### Electron affinity and ionisation energy of films with (110) faces

Calculations with PBE+D3(BJ) in GPAW give the electron affinity and ionisation energy of 8 films with (110) faces, collected in the table below. Structural relaxation was done beforehand, with PBE.

```
crystal	crystal structure	film	electron affinity (eV)	ionisation energy (eV)
LiCuH2(110)	I-42d	9.0 Å	2.577	4.21
LiZnP(110)	half-Heusler	14.2 Å	2.989	4.12
SiC(110)	zinc blende	10.8 Å, H-capped	3.265	5.08
GaBi(110)	zinc blende	9.1 Å	3.975	4.09
InP(110)	zinc blende	8.4 Å	4.029	5.24
InSb(110)	zinc blende	14.1 Å	4.108	4.52
InN(110)	zinc blende	14.3 Å	4.845	5.16
HgSe(110)	zinc blende	19.9 Å	5.187	5.24
```

Although GaBi(110) and InP(110) share nearly the same electron affinity (3.975 eV and 4.029 eV), they differ clearly in ionisation energy, with 4.09 eV and 5.24 eV. By and large, the larger the electron affinity, the higher the ionisation energy. The tendency has exceptions, among them GaBi(110) and LiCuH2(110). Although the electron affinity of GaBi(110) is larger, at 3.975 eV against 2.577 eV, its ionisation energy is lower: 4.09 eV against 4.21 eV.